### Comparing Young's modulus and elastic constant C12 in elemental crystals

Let me start with what is in the table: 16 elemental crystals and their Young's modulus and elastic constant C12, each value from a Quantum ESPRESSO 7.5 calculation with LDA.

| crystal | Young's modulus (GPa) | C12 (GPa) |
|---|---|---|
| Se (P3_121) | 62 | 15 |
| Nb (bcc) | 55 | 153 |
| C (diamond) | 1173 | 145 |
| Ru (fcc) | 539 | 267 |
| Cr (bcc) | 359 | 165 |
| Mg (hcp) | 53 | 28 |
| Ag (fcc) | 106 | 127 |
| Ir (fcc) | 622 | 274 |
| Pb (fcc) | 36 | 48 |
| Te (P3_121) | 68 | 17 |
| Se (P3_221) | 63 | 15 |
| Ge (diamond) | 122 | 48 |
| V (bcc) | 74 | 158 |
| Ta (bcc) | 194 | 176 |
| Rh (fcc) | 463 | 227 |
| Si (diamond) | 156 | 64 |

As a rough rule in this table, a higher elastic constant C12 goes along with a higher Young's modulus, with some exceptions. Not every pair fits. With 153 GPa, Nb has a higher elastic constant C12 than Ge (48 GPa), and still its Young's modulus of 55 GPa is lower than that of Ge, 122 GPa.